# Maximum atomic spin moments of crystals that contain cobalt

For 16 crystals that contain cobalt, the maximum atomic spin moments were calculated with optB88-vdW using VASP 6.6.1, and the results are collected in the table below. Structural relaxation was done beforehand, with PBE. The mean atomic mass is not a result of the calculations. It follows directly from the chemical formula.

<table>
<tr><th>crystal</th><th>structure</th><th>mean atomic mass (u)</th><th>max. spin moment of an atom (μB)</th></tr>
<tr><td>Fe7Co5NiPt</td><td>Amm2</td><td>67.10</td><td>2.77</td></tr>
<tr><td>AlCo</td><td>R-3m</td><td>42.96</td><td>0.64</td></tr>
<tr><td>Co5Rh</td><td>Pmm2</td><td>66.26</td><td>1.77</td></tr>
<tr><td>TaCo3Ir3Mo</td><td>Pm</td><td>128.79</td><td>0.46</td></tr>
<tr><td>HfCoNi</td><td>Imma</td><td>98.71</td><td>0.00</td></tr>
<tr><td>AlCo</td><td>Imma</td><td>42.96</td><td>0.00</td></tr>
<tr><td>FeCo6Ni5</td><td>P3m1</td><td>58.58</td><td>2.45</td></tr>
<tr><td>Fe2Co2N</td><td>P4/mmm</td><td>48.71</td><td>2.29</td></tr>
<tr><td>HfCoNi</td><td>P-4m2</td><td>98.71</td><td>0.20</td></tr>
<tr><td>Fe7Co5Pt2</td><td>Cmmm</td><td>76.84</td><td>2.81</td></tr>
<tr><td>FeCoNi2</td><td>F-43m</td><td>58.04</td><td>2.66</td></tr>
<tr><td>Co2SiGe</td><td>P2_1/m</td><td>54.65</td><td>0.33</td></tr>
<tr><td>CsCoCl3</td><td>P6_3/mmc</td><td>59.64</td><td>2.46</td></tr>
<tr><td>NbCoMo2O10</td><td>P4mm</td><td>35.98</td><td>2.71</td></tr>
<tr><td>CoSn</td><td>NiAs type</td><td>88.82</td><td>0.81</td></tr>
<tr><td>Fe4Co3Pt</td><td>P4/mmm</td><td>74.41</td><td>2.78</td></tr>
</table>

For this set of crystals, the mean atomic mass neither rises nor falls consistently with the maximum atomic spin moment.